Results for crystals that contain cadmium: mean nearest-neighbour distance, density, band gap and effective electron mass

The values in this table come from PBEsol calculations in VASP and cover the mean nearest-neighbour distance, density, band gap and effective electron mass of 8 crystals that contain cadmium.

```
crystal	structure	mean nearest-neighbour distance (Å)	density (g/cm³)	band gap (eV)	electron mass (mₑ)
Mg2Zn2CdO5	Cm	1.990	4.89	1.1	0.21
Al3GaCd2S8	C2	2.301	3.39	2.6	0.25
Zn2Al2CdO6	R3m	1.948	5.34	0.6	0.29
Zn3CdHgSe5	Imm2	2.490	6.07	0.4	0.05
CdAg2SiSe4	I-42m	2.421	5.58	0.3	0.06
Mg3CdH8	Cmmm	1.945	2.57	2.1	0.38
Mg4ZnCdTe6	Cm	2.737	4.42	1.7	0.15
Cd3PbTe4	R3m	2.847	5.93	0.9	0.16
```

Of all entries, Al3GaCd2S8 reaches the largest band gap (2.6 eV), while CdAg2SiSe4 shows the smallest (0.3 eV). A larger band gap tends to go with a lower density in this table. Counter to this tendency, the density of Al3GaCd2S8 (3.39 g/cm³) is higher than that of Mg3CdH8 (2.57 g/cm³), even though the band gap of Al3GaCd2S8 is larger (2.6 eV vs 2.1 eV). These results do not establish that every crystal listed can be synthesised. Some are known only as calculated structures.